## Table of band gaps for crystals that contain oxygen

PBE calculations in GPAW 26.7.0 give the band gaps of the 11 crystals that contain oxygen listed here. These calculations use structures previously relaxed with PBEsol. The mean atomic mass follows directly from each formula.

| crystal | structure | mean atomic mass (u) | band gap (eV) |
|---|---|---|---|
| MgPb3O4 | P4/mmm | 88.74 | 0.00 |
| HfW3O8 | C2/m | 71.50 | 0.00 |
| Hf3SiO8 | C2/m | 57.63 | 2.85 |
| BaSrRhO4 | I4mm | 55.98 | 0.00 |
| ZnWO4 | F-43m | 52.20 | 4.96 |
| Sr2MgWO6 | I4/m | 47.94 | 3.07 |
| Li12Bi4SO11 | Amm2 | 40.26 | 0.00 |
| Na4TeSeO6 | P3 | 32.88 | 3.53 |
| Mg2ZrTiO6 | P4mm | 28.37 | 2.96 |
| ScAl2GaO6 | R32 | 26.46 | 4.17 |
| Na2SO4 | Cmcm | 20.29 | 5.22 |

Crystals with a larger band gap mostly have a lower mean atomic mass. One exception is ZnWO4. Its band gap is larger than that of Mg2ZrTiO6, 4.96 eV against 2.96 eV, but its mean atomic mass is higher, 52.20 u against 28.37 u. Hf3SiO8 is a further exception: its band gap is larger than that of Li12Bi4SO11 (2.85 eV against 0.00 eV), yet its mean atomic mass is higher (57.63 u against 40.26 u).